### Ionisation energy, electron affinity and band gap of films that contain silicon

For 7 films that contain silicon I calculated the ionisation energy, electron affinity and band gap with PBE, using CP2K, and collected the results below. The geometries used here were relaxed with r2SCAN first.

```
crystal,crystal structure,film,ionisation energy (eV),electron affinity (eV),band gap (eV)
Si3Ge(110),Cmcm,"19.0 Å, H-capped",4.6,3.740,0.86
SiSn(10-10),wurtzite,"3.7 Å, H-capped",5.0,3.408,1.54
Si5Ge(100),Imm2,"7.8 Å, H-capped",4.7,3.366,1.34
Si3Ge2Sn(11-20),P3m1,"4.0 Å, H-capped",5.0,2.944,2.06
MgSiN2(11-20),R-3m,7.1 Å,4.3,2.917,1.36
HfSiO4(100),P-42_1m,9.0 Å,7.3,2.574,4.76
Si2GeSn(11-20),P3m1,"4.1 Å, H-capped",5.3,2.452,2.83
```

Crystals with a larger electron affinity mostly have a smaller band gap, though not in every case. This does not hold for SiSn(10-10) and Si5Ge(100), though: the electron affinity of SiSn(10-10) is larger (3.408 eV compared with 3.366 eV), yet its band gap is larger than that of Si5Ge(100) (1.54 eV compared with 1.34 eV). Si3Ge(110) has the largest electron affinity in the table at 3.740 eV, and Si2GeSn(11-20) the smallest at 2.452 eV.